For 17 crystals of space group P-4m2, we calculated the band gaps with rSCAN, running GPAW. Here is what came out. Before these calculations, we relaxed all structures with PBEsol. The mean atomic mass is given by the formula of each crystal and is not an output of the calculations.

```json
[
  {"crystal": "ScTaO4", "band gap (eV)": 3.015, "mean atomic mass (u)": 48.32},
  {"crystal": "LaNbO4", "band gap (eV)": 1.754, "mean atomic mass (u)": 49.30},
  {"crystal": "Al4AsP3", "band gap (eV)": 1.710, "mean atomic mass (u)": 34.47},
  {"crystal": "Zn4Te3Se", "band gap (eV)": 1.673, "mean atomic mass (u)": 90.41},
  {"crystal": "Al2AsP", "band gap (eV)": 1.562, "mean atomic mass (u)": 39.96},
  {"crystal": "Ga2AsP", "band gap (eV)": 1.538, "mean atomic mass (u)": 61.34},
  {"crystal": "GaInP2", "band gap (eV)": 1.431, "mean atomic mass (u)": 61.62},
  {"crystal": "SiPbC2", "band gap (eV)": 1.365, "mean atomic mass (u)": 64.83},
  {"crystal": "InBN2", "band gap (eV)": 1.143, "mean atomic mass (u)": 38.41},
  {"crystal": "Nb2Co2SnPb", "band gap (eV)": 1.099, "mean atomic mass (u)": 104.93},
  {"crystal": "InAlSb2", "band gap (eV)": 0.997, "mean atomic mass (u)": 96.33},
  {"crystal": "In2AsP", "band gap (eV)": 0.542, "mean atomic mass (u)": 83.88},
  {"crystal": "TiAlTlAs2", "band gap (eV)": 0.000, "mean atomic mass (u)": 85.81},
  {"crystal": "LuTaS4", "band gap (eV)": 0.000, "mean atomic mass (u)": 80.69},
  {"crystal": "SiGe2Pb", "band gap (eV)": 0.000, "mean atomic mass (u)": 95.14},
  {"crystal": "LuTaSe4", "band gap (eV)": 0.000, "mean atomic mass (u)": 111.97},
  {"crystal": "In2SbAs", "band gap (eV)": 0.000, "mean atomic mass (u)": 106.58}
]
```

Where the mean atomic mass is higher, the band gap is usually smaller. Compare Zn4Te3Se with InBN2. The mean atomic mass is higher for Zn4Te3Se (90.41 u against 38.41 u), but the band gap of Zn4Te3Se is larger (1.673 eV against 1.143 eV). A further exception is Nb2Co2SnPb compared with LuTaS4. Although the mean atomic mass of Nb2Co2SnPb is higher (104.93 u versus 80.69 u), its band gap is larger (1.099 eV versus 0.000 eV). The series Al2AsP 1.562 eV, Ga2AsP 1.538 eV, In2AsP 0.542 eV changes one element down a group, and the band gap goes down every time.